# Cadmium-doped crystals: substitution energy, distance to the site's neighbours and change in volume per atom

Listed are 18 cadmium-doped crystals together with their substitution energy, distance to the site's neighbours and change in volume per atom. The values were calculated in UPET with PET-OMat-S+D3(BJ).

```
crystal      crystal structure                                                                defect  substitution energy (eV)  mean distance to neighbours (Å)  change in volume (%)
InSe                     P-6m2                                            Cd-doped, cell of 32 atoms                       0.5                           2.6899                  −0.2
Al6GaP7                     Cm                                            Cd-doped, cell of 42 atoms                       1.7                           2.5177                   1.1
InAgSe2                  I-42d                                            Cd-doped, cell of 32 atoms                       0.6                           2.6384                  −0.3
Al2TeSe                   P3m1                                            Cd-doped, cell of 32 atoms                       0.6                           2.6722                   0.6
InTe                  P6_3/mmc  Cd-doped, −1.2% biaxial strain in the (0001) plane, cell of 32 atoms                       0.4                           2.8063                  −0.5
NbInO4                    P2/c                                            Cd-doped, cell of 24 atoms                       2.7                           2.2829                   1.2
Zn6SeS5                   P3m1                                            Cd-doped, cell of 36 atoms                       0.4                           2.5312                   1.4
In2TeSe                 P6_3mc                                            Cd-doped, cell of 32 atoms                       0.4                           2.7224                  −0.3
Na3AgO                   Pm-3m                                            Cd-doped, cell of 35 atoms                       0.0                           3.3307                   0.9
SnS2                    P6_3mc                                            Cd-doped, cell of 54 atoms                       1.9                           2.6615                  −0.5
Ga2In2Se3S                P3m1                                            Cd-doped, cell of 32 atoms                       0.8                           2.6162                   0.9
NaSrIn3P4                P-43m                                            Cd-doped, cell of 36 atoms                       0.6                           2.5469                   0.6
NaBiF4                    R-3m                                            Cd-doped, cell of 24 atoms                       2.5                           2.4006                  −5.8
Zn2Sn2SbAs3                 C2                                            Cd-doped, cell of 32 atoms                       0.3                           2.6540                   1.4
Al2In3As3P2                R3m                                            Cd-doped, cell of 30 atoms                       0.7                           2.5479                   0.0
MgZnGeSnO6                  R3                                            Cd-doped, cell of 40 atoms                       4.0                           2.2759                   2.5
Ga2S3                       Cc                                            Cd-doped, cell of 30 atoms                       1.3                           2.5125                   1.8
AlGaSbAs                  Pmm2                                            Cd-doped, cell of 32 atoms                       0.7                           2.6916                   0.9
```

For most pairs of crystals in the table, the one with the larger distance to the site's neighbours has the lower substitution energy. The tendency does not hold for Cd-doped AlGaSbAs and Cd-doped Zn6SeS5. With a distance to the site's neighbours of 2.6916 Å, Cd-doped AlGaSbAs exceeds Cd-doped Zn6SeS5 (2.5312 Å) in this respect, but its substitution energy of 0.7 eV is higher than that of Cd-doped Zn6SeS5, which is 0.4 eV. Separating the 3 crystals that contain oxygen from the others gives mean substitution energy values of 2.2 eV and 0.9 eV respectively. With 4.0 eV, Cd-doped MgZnGeSnO6 shows the highest substitution energy of the set, while Cd-doped Na3AgO, with 0.0 eV, shows the lowest. All defects considered here are neutral. Their energies are given for exchange of atoms with the pure elements.